For 11 crystals of space group P4/nmm, we calculated the elastic constant C44 and bulk modulus with SevenNet-0 in SevenNet 0.13.0, and the results are collected in the table below.

```
crystal     C44 (GPa)  bulk modulus (GPa)
ScInN2            101              180.42
ZrHfN2             76              269.20
ZrSeO              59              147.47
LaCrPO             41               59.04
LaHS               36               81.68
CoPdGe             25              162.94
ThSbSe             20               72.18
LaMnAs             14               49.90
Na2Ag2TeSe          9               28.68
SrAgSCl             4               38.61
InAuSn              4               48.22
```

Across the table, elastic constant C44 and bulk modulus broadly rise together. For LaCrPO and CoPdGe, the trend does not hold: the elastic constant C44 is 41 GPa for LaCrPO and 25 GPa for CoPdGe, whereas the bulk modulus is 59.04 GPa and 162.94 GPa, respectively, so the bulk modulus of LaCrPO is lower.